### A table of crystals of space group I4/mmm with their net spin moment per atom and density of states near the Fermi level

The table below lists the net spin moment per atom and density of states near the Fermi level of 12 crystals of space group I4/mmm, all calculated with PBEsol in GPAW 26.7.0.

\begin{tabular}{lrr}
\hline
crystal & net moment per atom (μB) & DOS within 0.2 eV of the Fermi level (states/eV per atom) \\
\hline
VPt3 & 0.12 & 0.925 \\
Ce2AsO2 & 0.20 & 1.813 \\
CaCo2P2 & 0.21 & 0.570 \\
Mn3Al & 0.34 & 0.967 \\
La2CrO4 & 0.34 & 0.340 \\
VAg8 & 0.37 & 0.691 \\
Sr2MnS4 & 0.45 & 0.420 \\
LuFe2B2C & 0.52 & 0.449 \\
LaMn2Si2 & 0.67 & 0.586 \\
Co5Ni4 & 1.18 & 1.015 \\
Co3Cu & 1.25 & 1.265 \\
MnAu2 & 1.33 & 0.312 \\
\hline
\end{tabular}

In this table, the density of states near the Fermi level and the net spin moment per atom show no clear relation to each other. The density of states near the Fermi level is highest for Ce2AsO2, at 1.813 states/eV per atom, and lowest for MnAu2, at 0.312 states/eV per atom.